Below are 10 films with (11-20) faces with their work function and mean nearest-neighbour distance. The values come from calculations with PBE, run in VASP 6.6.1.

```
crystal,crystal structure,film,work function (eV),mean nearest-neighbour distance (Å)
Pt(11-20),hcp,5.5 Å,5.60,2.548
SiC(11-20),P3m1,9.3 Å,4.79,1.743
InAgAu3(11-20),P3m1,9.2 Å,4.62,2.788
Ti(11-20),–,"9 Å, Ti at the surface",3.21,2.761
CoAg(11-20),WC type,9.5 Å,4.22,2.491
NiAs(11-20),NiAs type,7.3 Å,4.91,2.357
YbTlSeS(11-20),R3m,4.2 Å,4.84,2.713
TaVN2(11-20),P-6m2,8.6 Å,4.25,2.050
FeSb(11-20),NiAs type,6.0 Å,4.44,2.555
MnCuSe2(11-20),R-3m,7.4 Å,4.79,2.385
```

The work function ranges from 3.21 eV for Ti(11-20) to 5.60 eV for Pt(11-20). The mean nearest-neighbour distance and the work function show no clear relation in this table. Pt(11-20) and FeSb(11-20) are close in mean nearest-neighbour distance (2.548 Å and 2.555 Å). They are far apart in work function (5.60 eV and 4.44 eV).